**Crystals of two elements: calculated Young's modulus, Debye temperature, elastic constant C12 and longitudinal speed of sound**

For 17 crystals of two elements, the Young's modulus, Debye temperature, elastic constant C12 and longitudinal speed of sound were calculated with MACE-MPA-0 in MACE 0.3.16. The values are collected in the following table.

| crystal | Young's modulus (GPa) | elastic Debye temperature (K) | C12 (GPa) | longitudinal speed of sound (km/s) |
|---|---|---|---|---|
| NbN (I4_1md) | 421 | 670 | 225.61 | 8.41 |
| WP (WC type) | 346 | 446 | 217.00 | 6.27 |
| TaPt3 (Cu3Au type) | 187 | 246 | 200.12 | 4.08 |
| NiRu (P4/mmm) | 293 | 466 | 189.42 | 6.15 |
| NbMo7 (Im-3m) | 288 | 436 | 187.34 | 6.67 |
| V7Pt (Im-3m) | 168 | 379 | 167.13 | 5.88 |
| HfPt (CsCl type) | 91 | 177 | 160.77 | 3.57 |
| B6Sb (R-3m) | 221 | 686 | 159.72 | 8.29 |
| IrRu (P4/mmm) | 616 | 519 | 157.83 | 6.50 |
| Ti2N (rutile) | 289 | 689 | 154.83 | 8.52 |
| LaO (rock salt) | 171 | 377 | 109.87 | 5.67 |
| TaHg3 (Cu3Au type) | 104 | 190 | 99.49 | 3.21 |
| Ta2P3 (P-6m2) | 177 | 357 | 77.71 | 5.06 |
| BaF2 (fluorite) | 60 | 267 | 40.86 | 4.30 |
| Mg3Al (Cu3Au type) | 57 | 401 | 36.54 | 6.20 |
| Li2Ag (R3m) | 24 | 196 | 32.74 | 3.33 |
| InSe (rock salt) | 42 | 182 | 17.20 | 3.04 |

The table shows a tendency for the Young's modulus to be higher in crystals whose Debye temperature is higher. The comparison of Mg3Al with TaPt3 departs from the trend: the Debye temperature is 401 K for Mg3Al and 246 K for TaPt3, but the Young's modulus is 57 GPa and 187 GPa, so Mg3Al has the lower value. Another counterexample is given by B6Sb and WP. With 686 K, the Debye temperature of B6Sb is higher than the 446 K of WP, whereas the Young's modulus of B6Sb, 221 GPa, is lower than that of WP, 346 GPa. The Young's modulus ranges from 24 GPa for Li2Ag to 616 GPa for IrRu.